# Antimony-doped crystals: substitution energy, distance to the site's neighbours and change in volume per atom

For 10 antimony-doped crystals, the substitution energy, distance to the site's neighbours and change in volume per atom given here were calculated with MACE-MPA-0+D3(BJ), using MACE 0.3.16.

| crystal | crystal structure | defect | substitution energy (eV) | mean distance to neighbours (Å) | change in volume (%) |
|---|---|---|---|---|---|
| WMoSe2S2 | Pm | Sb-doped, cell of 24 atoms | 1.501 | 2.739 | -0.256 |
| GaIn3Se4 | P3m1 | Sb-doped, cell of 32 atoms | 1.651 | 2.786 | 0.741 |
| Ga3InTeSe3 | P3m1 | Sb-doped, cell of 32 atoms | 1.546 | 2.760 | 0.967 |
| In2SeS | R3m | Sb-doped, cell of 32 atoms | 1.694 | 2.774 | 1.339 |
| WMoSe4 | C2/m | Sb-doped, cell of 24 atoms | 3.642 | 2.697 | 2.178 |
| CaGeN2 | I-42d | Sb-doped, cell of 32 atoms | 1.661 | 2.035 | 2.896 |
| WSe2 | P6_3/mmc | Sb-doped, cell of 24 atoms | 3.066 | 2.695 | 3.015 |
| MoSeS | P-6m2 | Sb-doped, cell of 24 atoms | 4.472 | 2.552 | 3.231 |
| Mg3ZnGe2O8 | R-3m | Sb-doped, cell of 28 atoms | 2.165 | 1.970 | 3.231 |
| MgZnO2 | P-4m2 | Sb-doped, cell of 32 atoms | 5.154 | 2.199 | 3.405 |

Taken as a whole, the table shows a tendency for the distance to the site's neighbours to be smaller in crystals whose change in volume per atom is larger. Not every pair follows the pattern. For Sb-doped In2SeS and Sb-doped WMoSe2S2, the changes in volume per atom are 1.339 % and -0.256 %, so Sb-doped In2SeS has the larger change in volume per atom, yet the distances to the site's neighbours are 2.774 Å and 2.739 Å, and the distance to the site's neighbours of Sb-doped In2SeS is the larger one. The energies listed are for neutral defects, where atoms are exchanged with the pure elements.